Calculated band gap, bulk modulus and volume per atom of crystals that contain arsenic

The table lists 8 crystals that contain arsenic with their band gap, bulk modulus and volume per atom. We calculate all values with PBE+D3(BJ) in VASP 6.6.1.

\begin{tabular}{lrrr}
\hline
crystal & band gap (eV) & bulk modulus (GPa) & volume per atom (Å³) \\
\hline
AlAs (wurtzite) & 1.7 & 73.2 & 22.77 \\
MoAsBr (R3m) & 0.4 & 57.2 & 19.74 \\
CuAsPCl (P3m1) & 0.3 & 49.2 & 18.21 \\
InTlAs2 (P-4m2) & 0.0 & 48.3 & 29.68 \\
SbAs3P4 (P1) & 0.0 & 40.2 & 20.49 \\
Cd2AsI (P3m1) & 0.0 & 27.5 & 33.20 \\
Cd2AsI (R3m) & 0.0 & 26.9 & 32.98 \\
BiAsF10 (P4/m) & 2.2 & 20.0 & 15.00 \\
\hline
\end{tabular}

Crystals with a larger band gap mostly have a smaller volume per atom. An exception is AlAs against CuAsPCl. Its band gap is larger (1.7 eV against 0.3 eV), yet its volume per atom is larger (22.77 Å³ against 18.21 Å³). Band gaps calculated with PBE+D3(BJ) are usually smaller than measured ones.